The band gaps of crystals of space group P2/c

Using LAK calculations run in VASP, the band gaps were determined for 10 crystals of space group P2/c. The results are shown below. Structural relaxation had been carried out with PBE before the properties were calculated. The column for the mean atomic mass requires no calculation, as its values are determined by the chemical formula alone.

| crystal | mean atomic mass (u) | band gap (eV) |
|---|---|---|
| LuTaO4 | 70.0 | 5.0 |
| LaTaO4 | 64.0 | 4.5 |
| YNbO4 | 41.0 | 3.9 |
| ZnWO4 | 52.2 | 3.3 |
| Na3SbO4 | 31.8 | 2.8 |
| NiWO4 | 51.1 | 2.0 |
| Na3BiO4 | 42.7 | 1.4 |
| Hf4CN | 123.3 | 0.0 |
| Ti4CN | 36.2 | 0.0 |
| SiSn | 73.4 | 0.0 |

The 7 crystals that contain oxygen have a mean band gap of 3.3 eV, while the mean for the remaining crystals is 0.0 eV. Within this set, the mean atomic mass of a crystal gives little indication of its band gap.